This table holds 15 crystals of space group R3. Each row gives the effective electron mass and density, calculated with PBEsol in GPAW 26.7.0.

| crystal | electron mass (mₑ) | density (g/cm³) |
|---|---|---|
| Al2Se3 | 0.2 | 4.0 |
| Hf3Ge3N8 | 0.3 | 7.7 |
| MgZn5Te6 | 0.1 | 5.4 |
| MgTi2GeO6 | 2.2 | 4.4 |
| Sc2SnPbO6 | 0.8 | 6.6 |
| HfNiBi2O6 | 1.3 | 9.6 |
| Zn2SiSnO6 | 0.3 | 6.1 |
| Cd2GeSnO6 | 0.1 | 7.5 |
| Si5Ge2SnC4 | 0.3 | 4.4 |
| Sc2GaInSe6 | 0.4 | 5.3 |
| Cd2SiSnO6 | 0.2 | 6.7 |
| Sr2CaGa3Sn3H3 | 0.3 | 5.2 |
| TaNbAg2O6 | 0.6 | 8.1 |
| La2TiBiO6 | 4.7 | 6.7 |
| Zr3Si3N8 | 1.1 | 4.8 |

At the top of the density scale stands HfNiBi2O6, with 9.6 g/cm³. At the bottom stands Al2Se3, with 4.0 g/cm³. Compare the density with the effective electron mass. No clear trend links them in this set. A similar density does not mean a similar effective electron mass. Sc2SnPbO6 has 6.6 g/cm³ and La2TiBiO6 has 6.7 g/cm³, but the effective electron mass is 0.8 mₑ for Sc2SnPbO6 and 4.7 mₑ for La2TiBiO6.